**Calculated minimum direct gap and electron affinity for films that contain germanium**

Calculations with PBEsol in the unnamed code gave the minimum direct gap and electron affinity of 14 films that contain germanium, which are collected in the table.

```
crystal,crystal structure,film,minimum direct gap (eV),electron affinity (eV)
Mg2Ge(110),antifluorite,9.0 Å,0.22,3.621
GeSn4Te5(100),I4,19.7 Å,0.47,3.884
Si3GeSnC3(11-20),R3m,6.7 Å,0.47,4.347
CuGeAsSe(11-20),R3m,7.9 Å,0.47,4.804
Cd2Ge2BiAs3(110),–,"8 Å, Bi at the surface",0.64,4.089
Cu2GeS3(100),Imm2,3.7 Å,0.73,4.213
TiGeO4(010),Cmmm,9.6 Å,0.77,6.693
Si3Ge(11-20),R3m,"11.6 Å, H-capped",0.82,3.708
SiGe(100),C2/c,"9.6 Å, H-capped",1.01,3.593
CdGeN2(010),Pna2_1,6.9 Å,1.35,4.712
MgGeN2(100),Pna2_1,11.0 Å,1.45,3.501
GeSn(11-20),P3m1,"4.3 Å, H-capped",1.75,3.463
GeO2(100),rutile,11.1 Å,2.08,6.257
SiGeO4(010),Cmmm,9.2 Å,2.09,5.478
```

The largest minimum direct gap in the table is that of SiGeO4(010), at 2.09 eV, and the smallest is that of Mg2Ge(110), at 0.22 eV. Within this set, the minimum direct gap gives no clear indication of the electron affinity. A mean minimum direct gap of 1.65 eV is found for the 3 crystals that contain oxygen, and one of 0.85 eV for the others.